# Computed mean nearest-neighbour distance and density for a set of crystals of two elements

For 13 crystals of two elements, the mean nearest-neighbour distance and density were calculated with PBE using CP2K 2026.2, and the results are collected in the table below. The calculations do not produce the mean atomic mass, which is determined by the formula of each crystal.

| crystal | mean nearest-neighbour distance (Å) | density (g/cm³) | mean atomic mass (u) |
|---|---|---|---|
| WMo3 (Immm) | 2.736 | 12.4 | 117.9 |
| HfGe2 (Cmcm) | 2.719 | 9.8 | 107.9 |
| PtGe2 (Pnnm) | 2.543 | 10.2 | 113.4 |
| MoSi2 (fluorite) | 2.535 | 5.0 | 50.7 |
| HfSe2 (I-42d) | 2.528 | 5.3 | 112.1 |
| RuGe (NiAs type) | 2.519 | 9.0 | 86.8 |
| CuRu2 (P4/mmm) | 2.492 | 9.4 | 88.6 |
| AuSe2 (Pnnm) | 2.475 | 7.4 | 118.3 |
| RuAs4 (P2_1/c) | 2.463 | 6.8 | 80.2 |
| Nb2Se5 (C2/m) | 2.437 | 3.9 | 83.0 |
| Si7Ge3 (Imm2) | 2.385 | 3.2 | 41.4 |
| PtO2 (Pnnm) | 2.036 | 11.3 | 75.7 |
| GeO2 (Pna2_1) | 1.770 | 3.6 | 34.9 |

Sorting the table by mean atomic mass shows the mean nearest-neighbour distance generally increasing as well, with some exceptions. AuSe2 and HfGe2 go against this tendency. AuSe2 has the higher mean atomic mass (118.3 u against 107.9 u), yet its mean nearest-neighbour distance is smaller (2.475 Å against 2.719 Å). WMo3 tops the table for mean nearest-neighbour distance with 2.736 Å, while GeO2 comes last with 1.770 Å. With PBE, the calculated volumes are typically slightly larger than measured, so the densities come out slightly too low.